The table gives the surface energy and electron affinity of 14 films with (11-20) faces, all of which I computed at the r2SCAN level using GPAW.

| crystal | crystal structure | film | surface energy (J/m²) | electron affinity (eV) |
|---|---|---|---|---|
| NbSiC2(11-20) | R3m | 6.4 Å | 1.801 | 4.028 |
| CuRhO2(11-20) | R-3m | 7.7 Å | 1.510 | 4.618 |
| Ge3Sn2C(11-20) | P3m1 | 7.9 Å | 0.770 | 4.349 |
| InP(11-20) | wurtzite | 6.3 Å | 0.697 | 4.145 |
| In2AsP(11-20) | R3m | 6.3 Å | 0.680 | 4.457 |
| SrGe2(11-20) | CdI2 type | 4.1 Å | 0.670 | 3.599 |
| Li2S(11-20) | P6_3/mmc | 3.9 Å | 0.450 | 1.403 |
| Cd2SeS(11-20) | P3m1 | 6.3 Å | 0.393 | 3.925 |
| ZnCd2TeSe2(11-20) | P3m1 | 8.8 Å | 0.338 | 3.963 |
| MgBeSe2(11-20) | P3m1 | 7.8 Å | 0.330 | 2.524 |
| HgPbS2(11-20) | R3m | 6.1 Å | 0.265 | 3.873 |
| Cs2O(11-20) | R-3m | 6.2 Å | 0.247 | 1.200 |
| KIO3(11-20) | R3m | 6.2 Å | 0.199 | 2.557 |
| HgCdTe2(11-20) | P3m1 | 9.2 Å | 0.177 | 3.958 |

In terms of electron affinity, CuRhO2(11-20) (4.618 eV) and Cs2O(11-20) (1.200 eV) mark the two ends of the set. I observe a tendency for the surface energy to increase along with the electron affinity, with some exceptions. An exception is found for HgCdTe2(11-20) and Li2S(11-20): the electron affinity of HgCdTe2(11-20) is larger (3.958 eV against 1.403 eV), yet its surface energy is lower (0.177 J/m² against 0.450 J/m²). For NbSiC2(11-20) and HgCdTe2(11-20), the surface energies (1.801 J/m² and 0.177 J/m²) differ clearly, although the electron affinities (4.028 eV and 3.958 eV) are nearly the same.